## Computed ionisation energy, band gap and electron affinity of films that contain tellurium

Scope: 9 films that contain tellurium. Quantities: ionisation energy, band gap and electron affinity. All were calculated with PBE in CP2K 2026.2. Geometry relaxation was done with a different method, PBEsol, before these calculations.

```
crystal            crystal structure    film  ionisation energy (eV)  band gap (eV)  electron affinity (eV)
LiTa2AgTe6(010)                 C2/m   3.7 Å                   4.883           0.47                   4.409
Ge4Sn2Te3Se3(010)                 Cm   6.3 Å                   4.649           0.51                   4.136
Pb2TeSe(110)                  Pmc2_1  15.9 Å                   4.483           0.35                   4.134
Sn2Sb2Te4Se(010)                  Cm  12.2 Å                   4.388           0.32                   4.071
Cd4Te2SeS(010)                    Cm   6.6 Å                   5.434           1.56                   3.872
Ge2SnTe2Se(11-20)               P3m1   4.2 Å                   4.537           0.67                   3.865
GeSnTeS(11-20)                   R3m   4.1 Å                   4.780           1.05                   3.735
Pb6TeSe2S3(100)                 C2/m  12.8 Å                   4.421           0.91                   3.512
Y2TeO6(10-11)                    R-3   4.9 Å                   5.746           2.81                   2.934
```

Crystals with a larger band gap mostly have a higher ionisation energy as well. Pb6TeSe2S3(100) and LiTa2AgTe6(010) do not fit. With 0.91 eV against 0.47 eV, Pb6TeSe2S3(100) has the larger band gap. Its ionisation energy, 4.421 eV, is nonetheless lower than that of LiTa2AgTe6(010), 4.883 eV. The ionisation energy ranges from 4.388 eV for Sn2Sb2Te4Se(010) to 5.746 eV for Y2TeO6(10-11). Grouped by whether they contain selenium: mean ionisation energy is 4.652 eV for the 6 that do and 5.136 eV for those that do not.